**A table of mean nearest-neighbour distance and bulk modulus for crystals with the Heusler structure that contain rhodium**

I calculated the mean nearest-neighbour distance and bulk modulus of 7 crystals with the Heusler structure that contain rhodium with PET-OMAD-S. The program used was UPET. The results are collected in the table.

| crystal | mean nearest-neighbour distance (Å) | bulk modulus (GPa) |
|---|---|---|
| Ga2RhRu | 2.59 | 202.4 |
| LiAl2Rh | 2.59 | 116.1 |
| LiGa2Rh | 2.59 | 115.1 |
| LiZn2Rh | 2.57 | 112.5 |
| LiIn2Rh | 2.78 | 97.8 |
| Mg2AgRh | 2.74 | 94.1 |
| LiSc2Rh | 2.80 | 88.4 |

In most cases, a higher bulk modulus goes with a smaller mean nearest-neighbour distance. The trend does not hold for Ga2RhRu and LiZn2Rh. Ga2RhRu has a bulk modulus of 202.4 GPa, while LiZn2Rh has 112.5 GPa. However, Ga2RhRu has a mean nearest-neighbour distance of 2.59 Å, which is larger than the 2.57 Å of LiZn2Rh.